**Minimum direct gaps of crystals that contain lanthanum**

With r2SCAN+rVV10 in VASP, the minimum direct gaps were calculated for 16 crystals that contain lanthanum. The results are listed in the table. The crystal structures were relaxed beforehand with r2SCAN. This is a different method. The mean atomic mass is fixed by the formula. It is not obtained from the calculations.

```
crystal             minimum direct gap (eV)  mean atomic mass (u)
LaCuSO (P4/nmm)                        1.95                  62.6
CsLaNb2O7 (P4/mmm)                     2.21                  51.8
LaSO (Cmce)                            2.38                  62.3
KLaTi2O6 (P4/mmm)                      2.51                  37.0
KLaHfTiO6 (F-43m)                      2.83                  50.0
La2ScAl3O9 (Cmmm)                      2.88                  36.5
LaVO4 (I4_1/amd)                       3.39                  42.3
La2ScAlO6 (P4/mmm)                     3.39                  44.6
KLaZr2O6 (P4/mmm)                      3.80                  45.6
LaYAl2O6 (P4/mmm)                      4.05                  37.8
La2YAl3O9 (P4/mmm)                     4.06                  39.4
La2LuAl3O9 (P-3m1)                     4.11                  45.2
KLaHf2O6 (P4/mmm)                      4.27                  63.1
La2LuAlO6 (C2/m)                       4.37                  57.6
LaYAl2O6 (Imm2)                        4.64                  37.8
LaTaO4 (P2/c)                          4.67                  64.0
```

Of all entries, the minimum direct gap of LaTaO4 is largest (4.67 eV). That of LaCuSO is smallest (1.95 eV). For these crystals, the minimum direct gap cannot be told from the mean atomic mass. No clear relation is found. The crystals that contain yttrium number 3. A mean minimum direct gap of 4.25 eV is found for them, against 3.29 eV for the rest.